Consider the following 8 crystals that contain hydrogen. Their band gap and volume per atom were calculated using VASP at the PBEsol level, and the results are given in the table. We should add that the mean atomic mass comes from the formula of each crystal rather than from the calculations.

| crystal | mean atomic mass (u) | band gap (eV) | volume per atom (Å³) |
|---|---|---|---|
| BeH2 (fluorite) | 4 | 0.0 | 5 |
| MgH2 (P1) | 9 | 0.0 | 9 |
| H7C2SN (Cc) | 7 | 3.6 | 9 |
| SbH2 (fluorite) | 41 | 0.0 | 12 |
| CaSiH6 (Fm-3m) | 9 | 2.2 | 13 |
| Na3HSe (Pm-3m) | 30 | 2.8 | 18 |
| K2AuH3 (P1) | 46 | 1.7 | 22 |
| HCBr3 (P6_3) | 51 | 3.7 | 24 |

The volume per atom is largest for HCBr3 (24 Å³) and smallest for BeH2 (5 Å³). As a general tendency, where the mean atomic mass is higher, the volume per atom is larger too. This does not hold for every pair. Although the mean atomic mass of SbH2 (41 u) is higher than that of CaSiH6 (9 u), the volume per atom of SbH2 is smaller: 12 Å³ against 13 Å³.